### Maximum atomic spin moment and outward shift of the neighbours of point defects in crystals that contain selenium

For 9 point defects in crystals that contain selenium, the maximum atomic spin moment and outward shift of the neighbours were calculated at the rVV10 level using the unnamed plane-wave code. The results are collected in the following table.

| crystal | crystal structure | defect | max. spin moment of an atom (μB) | mean outward shift of neighbours (Å) |
|---|---|---|---|---|
| Ti2Sn3Se2S8 | P3m1 | Sn-on-Ti antisite (site 2 of 2), cell of 45 atoms | 0.0 | 0.126 |
| Al3Ga5Se4S4 | P3m1 | Ga-on-S antisite (site 2 of 4), cell of 48 atoms | 0.1 | 0.141 |
| VMoSe4 | P-6m2 | V-on-Mo antisite, cell of 24 atoms | 0.9 | -0.049 |
| Mo2TeSeS2 | P3m1 | Mo-on-Te antisite, cell of 24 atoms | 1.3 | -0.062 |
| W3MoTeSe7 | Cm | Mo-on-Se antisite (site 3 of 7), cell of 24 atoms | 1.3 | -0.098 |
| WMoSe4 | Pmma | Mo-on-Se antisite (next to 2 Mo and 1 W), cell of 24 atoms | 1.4 | -0.066 |
| WMoSe2S2 | P3m1 | Mo-on-Se antisite (next to 3 Mo), −1.5% biaxial strain in the (0001) plane, cell of 24 atoms | 1.5 | -0.020 |
| MnSb2Se4 | C2/m | Se vacancy (site 4 of 4), cell of 27 atoms | 4.2 | -0.119 |
| MnBi2Te2Se2 | Cm | Se vacancy (next to 3 Bi), cell of 27 atoms | 4.2 | -0.139 |

The 4 crystals that contain sulfur have a mean maximum atomic spin moment of 0.7 μB. The others have a mean of 2.4 μB. The outward shift of the neighbours and the maximum atomic spin moment tend to run in opposite directions: where the outward shift of the neighbours is larger, the maximum atomic spin moment is usually smaller. The trend does not hold for every pair. The Mo-on-Se antisite in WMoSe2S2 has the larger outward shift of the neighbours (-0.020 Å against -0.098 Å), yet its maximum atomic spin moment is larger than that of the Mo-on-Se antisite in W3MoTeSe7 (1.5 μB against 1.3 μB).